# Point defects in crystals that contain carbon: change in volume per atom, substitution energy and maximum gap near the Fermi level

The table below lists the calculated change in volume per atom, substitution energy and maximum gap near the Fermi level of 7 point defects in crystals that contain carbon. All values were obtained with PBEsol in VASP.

```
crystal  crystal structure                                                              defect  change in volume (%)  substitution energy (eV)  max. gap near the Fermi level (eV)
SnC3O8                  C2                                           B-doped, cell of 24 atoms                  1.70                    -2.730                                 2.6
Si3GeC4               P3m1                                           N-doped, cell of 32 atoms                 -0.46                    -0.255                                 1.1
SiC                 Cmc2_1  N-doped, +2% biaxial strain in the (11-20) plane, cell of 32 atoms                 -0.38                    -0.204                                 1.5
Mg2C3                 Pnnm                                           Y-doped, cell of 40 atoms                  1.61                    -0.203                                 1.3
C                  diamond                                          Al-doped, cell of 32 atoms                  5.66                     7.009                                 3.2
SiCO4               I4_1md                                          As-doped, cell of 24 atoms                  4.05                     7.330                                 1.8
BC2N                  Pmm2                                          Se-doped, cell of 32 atoms                  9.13                    12.605                                 0.2
```

The substitution energy and the change in volume per atom tend to rise together: a higher substitution energy usually comes with a larger change in volume per atom. An exception is found in N-doped SiC and B-doped SnC3O8. The substitution energy is -0.204 eV for N-doped SiC and -2.730 eV for B-doped SnC3O8, so N-doped SiC has the higher substitution energy, while its change in volume per atom, -0.38 %, is smaller than that of B-doped SnC3O8, 1.70 %.

Of all entries, N-doped Si3GeC4 shows the smallest change in volume per atom, -0.46 %, and Se-doped BC2N the largest, 9.13 %. The mean change in volume per atom is 4.53 % for the crystals outside the group of 3 that contain silicon, and 1.07 % within that group.